### A table of maximum atomic spin moment, Fermi velocity, density of states near the Fermi level and degree of spin polarisation near the Fermi level for crystals that contain oxygen

For 10 crystals that contain oxygen the table gives maximum atomic spin moment, Fermi velocity, density of states near the Fermi level and degree of spin polarisation near the Fermi level, each value calculated at the PBE level with FLEUR MaX-R8.1. All crystal structures had been relaxed with PBEsol before these calculations were run.

```
crystal    structure  max. spin moment of an atom (μB)  mean Fermi velocity (×10⁵ m/s)  DOS within 0.2 eV of the Fermi level (states/eV per atom)  degree of spin polarisation (%)
Fe2SO           R-3m                             2.965                             2.2                                                        1.0                            39.84
NaNiO2          R-3m                             0.776                             1.4                                                        0.5                            99.97
Fe2GeO          Cmmm                             2.452                             2.7                                                        0.7                            37.02
NiO      zinc blende                             1.436                             2.5                                                        0.9                            51.05
FeO         P4_2/mmc                             1.865                             1.7                                                        0.9                            70.69
CdCoO2         P-4m2                             2.491                             1.7                                                        0.4                            88.87
NiO         P6_3/mmc                             1.016                             2.6                                                        1.1                            12.41
CoO         P4_2/mmc                             0.359                             1.7                                                        1.1                            63.83
MnO         P4_2/mmc                             2.981                             2.6                                                        0.5                            17.63
Fe2SeO          R-3m                             2.935                             2.3                                                        0.9                            37.93
```

NaNiO2 comes out with the highest degree of spin polarisation near the Fermi level in the table, 99.97 %, while NiO (P6_3/mmc) has the lowest, 12.41 %. Looking across the table, a higher Fermi velocity tends to come with a lower degree of spin polarisation near the Fermi level. The tendency does not hold for every pair. Fe2GeO has the higher Fermi velocity (2.7 ×10⁵ m/s against 2.6 ×10⁵ m/s for NiO (P6_3/mmc)), yet its degree of spin polarisation near the Fermi level of 37.02 % is higher than that of NiO (P6_3/mmc), at 12.41 %.